## Table of minimum optical phonon frequency and density for crystals that contain titanium

The following table summarises the minimum optical phonon frequency and density of 9 crystals that contain titanium, each calculated with SevenNet-0 as implemented in SevenNet.

```
crystal            min. optical phonon at Γ (cm⁻¹)  density (g/cm³)
Ti2CO6 (C222)                                21.91              2.4
SrCaTi2O6 (I-42m)                          -110.09              4.5
BaTiO2 (R3m)                                 79.82              4.9
TiSnSeO2 (Pmm2)                            -121.09              5.1
ZrTi2 (P6/mmm)                              -57.64              5.3
TiPbSeO2 (Pmm2)                             -86.16              6.6
HfTi2WO8 (Pm)                              -153.30              7.0
TiNbRu2 (Heusler)                            55.21              9.2
TiW2CN2 (P-6m2)                              82.78             12.2
```

We find no clear connection between the minimum optical phonon frequency and the density for these crystals. The mean minimum optical phonon frequency is -61.49 cm⁻¹ for the 6 crystals that contain oxygen and 26.78 cm⁻¹ for all other entries. Of all entries, TiW2CN2 shows the highest minimum optical phonon frequency, at 82.78 cm⁻¹, while HfTi2WO8 shows the lowest minimum optical phonon frequency, at -153.30 cm⁻¹.

As is common practice, imaginary frequencies are listed here as negative numbers. Wherever such a value appears, the structure should be regarded as unstable in this form.